Calculated band gap, formation energy, mean nearest-neighbour distance and density for 19 crystals that contain magnesium are tabulated here. Method: LDA, program: SIESTA 5.4.2.

\begin{tabular}{lrrrr}
\hline
crystal & band gap (eV) & formation energy (eV/atom) & mean nearest-neighbour distance (Å) & density (g/cm³) \\
\hline
MgGeSeC (R3m) & 0.0 & 0.3663 & 2.0899 & 4.05 \\
Mg2C3 (C2/m) & 1.6 & 0.2727 & 1.6977 & 2.63 \\
Mg3SbH3 (Pm-3m) & 1.3 & 0.1415 & 2.5905 & 2.36 \\
MgHgTe10 (C2/m) & 0.0 & -0.0230 & 2.8520 & 6.68 \\
Mg3ZnSi2 (Pn-3m) & 0.0 & -0.0387 & 2.6685 & 2.76 \\
MgCdGe2As4 (I-4) & 0.2 & -0.1370 & 2.4833 & 4.91 \\
MgSnAsP (R3m) & 0.0 & -0.2398 & 2.5138 & 3.97 \\
MgCdHg3Se5 (Imm2) & 0.0 & -0.4767 & 2.6042 & 6.84 \\
MgCrPCl (R3m) & 0.0 & -0.6627 & 2.4789 & 3.26 \\
K4Mg4SbAs3 (I4mm) & 1.2 & -0.7395 & 2.9492 & 3.14 \\
Mg2ZnTeSe2 (Immm) & 0.0 & -0.8505 & 2.7107 & 5.24 \\
Mg2AsBr (P3m1) & 0.0 & -0.8919 & 2.5905 & 3.32 \\
MgCd2SeS2 (P3m1) & 1.5 & -0.9050 & 2.4840 & 4.42 \\
MgCdS2 (P4/mmm) & 0.0 & -1.1528 & 2.6365 & 4.54 \\
Mg5TeSe4 (I4/m) & 1.4 & -1.2294 & 2.6754 & 4.45 \\
MgPbI2O2 (Pmm2) & 0.0 & -1.5858 & 2.4144 & 6.27 \\
Ba2MgWS6 (Fm-3m) & 0.0 & -1.5926 & 2.5610 & 5.11 \\
Ca3MgSe4 (Imm2) & 2.1 & -1.8055 & 2.7492 & 3.36 \\
MgSiI2O2 (Pmm2) & 0.0 & -1.9990 & 2.1691 & 5.10 \\
\hline
\end{tabular}

Across these entries the mean nearest-neighbour distance and the formation energy vary without a clear pattern between them.

Measured band gaps are usually larger than those calculated with LDA.